Crystals of space group P6/mmm: volume per atom and density

Calculated volume per atom and density of 8 crystals of space group P6/mmm are given below. Method: PBE. Program: VASP 6.6.1. Unlike the other values, the mean atomic mass is not computed. It is derived from the formula.

```
crystal,volume per atom (Å³),mean atomic mass (u),density (g/cm³)
NiF,11.18,38.8,5.8
KC,24.26,25.6,1.7
Y2Ge,24.26,83.5,5.7
Li2Sm,24.86,54.7,3.7
K2In2Ag3,26.05,90.2,5.8
Zr4Cl,26.38,80.1,5.0
SnTe,30.34,123.2,6.7
Lu3Y2F,32.58,120.3,6.1
```

- As a tendency, mean atomic mass is higher in crystals whose volume per atom is larger.
- The tendency does not hold for Li2Sm and Y2Ge. Although the volume per atom of Li2Sm (24.86 Å³) is larger than that of Y2Ge (24.26 Å³), its mean atomic mass (54.7 u) is lower than that of Y2Ge (83.5 u).
- The largest volume per atom belongs to Lu3Y2F, at 32.58 Å³. The smallest belongs to NiF, at 11.18 Å³.